For 9 crystals of space group R3m that contain sulfur, the table shows the band gap and effective hole mass. These were obtained from PBEsol calculations in VASP.

| crystal | band gap (eV) | hole mass (mₑ) |
|---|---|---|
| Li3NbTeS3 | 2.2 | 1.8 |
| Mg4Te2SeS | 1.5 | 0.5 |
| Bi3AsS3 | 1.0 | 0.6 |
| Cs2SI3Br3 | 0.8 | 0.9 |
| B2CS | 0.8 | 0.4 |
| ZnCd3TeS3 | 0.7 | 0.2 |
| CdSnS2 | 0.7 | 0.6 |
| Cd2Pb3SeS4 | 0.5 | 0.3 |
| CdPb4Te4S | 0.4 | 0.2 |

The table shows a link between the two properties. A larger band gap mostly comes with a larger effective hole mass. Mg4Te2SeS and Cs2SI3Br3 go against this tendency. The band gap of Mg4Te2SeS is larger, 1.5 eV against 0.8 eV. Yet its effective hole mass is smaller, 0.5 mₑ against 0.9 mₑ.

Of all crystals in the table, Li3NbTeS3 has the largest band gap, at 2.2 eV. The smallest band gap belongs to CdPb4Te4S, at 0.4 eV. The band gap averages 0.6 eV over the 4 crystals that contain cadmium. Over the rest it averages 1.3 eV.